Below are 19 crystals of space group R3m. The columns give their minimum direct gaps. These values come from PBE calculations in Quantum ESPRESSO. The mean atomic mass does not come from the calculations. The formula fixes it.

```
crystal    minimum direct gap (eV)  mean atomic mass (u)
ZnPbS2                        1.23                    84
Cu2IBr                        0.59                    83
Y4CdAs4S                      1.47                    80
LaCuAsCl                      1.90                    78
Cd4SeS3                       0.64                    78
Zn3CdSe4                      0.72                    78
Zn4HgS5                       0.85                    62
Zn3CdS4                       1.46                    55
HfGe2N4                       0.83                    54
GaB3Sb2P2                     0.54                    51
Zn3CdO4                       0.19                    47
Ga3BP4                        0.71                    43
K2TiWO6                       2.18                    41
Y2ScAlN4                      1.21                    38
LiCuHBr                       2.26                    38
Si4Ge                         1.20                    37
CuBS2                         0.24                    35
Si7Ge                         1.23                    34
ZrSi4C5                       0.76                    26
```

No clear link between the minimum direct gap and the mean atomic mass appears in this table. A similar minimum direct gap does not mean a similar mean atomic mass. Y4CdAs4S and Zn3CdS4 show this. Their minimum direct gaps are 1.47 eV and 1.46 eV, their mean atomic masses 80 u and 55 u.